The table lists surface energy, ionisation energy and mean nearest-neighbour distance for 7 films with (11-20) faces. All values were calculated with optB88-vdW in CP2K.

| crystal | crystal structure | film | surface energy (J/m²) | ionisation energy (eV) | mean nearest-neighbour distance (Å) |
|---|---|---|---|---|---|
| Si2GeC(11-20) | P6_3mc | 6.9 Å | 0.4 | 4.5 | 2.004 |
| SnPbSe2(11-20) | R-3m | 8.7 Å | 0.4 | 4.7 | 2.853 |
| AlGaAsN(11-20) | P3m1 | 3.6 Å | 0.3 | 5.6 | 1.968 |
| ZnSiN2(11-20) | P3m1 | 9.1 Å | 1.2 | 5.3 | 1.772 |
| Hf2CN4(11-20) | P-3m1 | 8.8 Å | 1.6 | 5.2 | 1.705 |
| Li2ClF(11-20) | P3m1 | 7.1 Å | 0.2 | 7.4 | 1.959 |
| CdTe(11-20) | wurtzite | 6.9 Å | 0.3 | 5.6 | 2.840 |

Crystals with a higher surface energy mostly have a lower ionisation energy. One exception involves Hf2CN4(11-20) and Si2GeC(11-20). Of the two, Hf2CN4(11-20) has the higher surface energy, 1.6 J/m² to 0.4 J/m². Its ionisation energy, at 5.2 eV, is higher than the 4.5 eV of Si2GeC(11-20). Li2ClF(11-20) has the highest ionisation energy in the table, at 7.4 eV. Si2GeC(11-20) has the lowest, at 4.5 eV.